## Crystals of space group I4/mmm: mean nearest-neighbour distance and formation energy

Below are calculated values of mean nearest-neighbour distance and formation energy for 9 crystals of space group I4/mmm. The calculations used optB88-vdW in SIESTA. Mean atomic masses are taken from the formulas.

| crystal | mean nearest-neighbour distance (Å) | formation energy (eV/atom) | mean atomic mass (u) |
|---|---|---|---|
| Mg8Si2GeSn | 2.7978 | -0.2332 | 36.83 |
| SrC2 | 1.7826 | -0.1963 | 37.21 |
| Na5In3O4 | 2.3057 | -1.1749 | 43.62 |
| SrSi2 | 2.5237 | -0.0626 | 47.93 |
| SrGe2 | 2.6143 | -0.3517 | 77.63 |
| BaCr2As2 | 2.6895 | -0.5567 | 78.23 |
| K2MgI4 | 3.0257 | -1.8131 | 87.16 |
| PdSn2 | 2.9255 | -0.2334 | 114.61 |
| PdPb2 | 3.0056 | -0.1453 | 173.61 |

Of all entries, K2MgI4 shows the largest mean nearest-neighbour distance (3.0257 Å). The smallest mean nearest-neighbour distance belongs to SrC2 (1.7826 Å). Where the mean atomic mass is higher, the mean nearest-neighbour distance is mostly larger too.

Compare SrSi2 with Mg8Si2GeSn. The mean atomic mass of SrSi2 is higher, at 47.93 u versus 36.83 u. Its mean nearest-neighbour distance, at 2.5237 Å versus 2.7978 Å, is smaller all the same. SrC2 1.7826 Å, SrSi2 2.5237 Å, SrGe2 2.6143 Å: one element is replaced by the one below it in the same group. The mean nearest-neighbour distance goes up every time.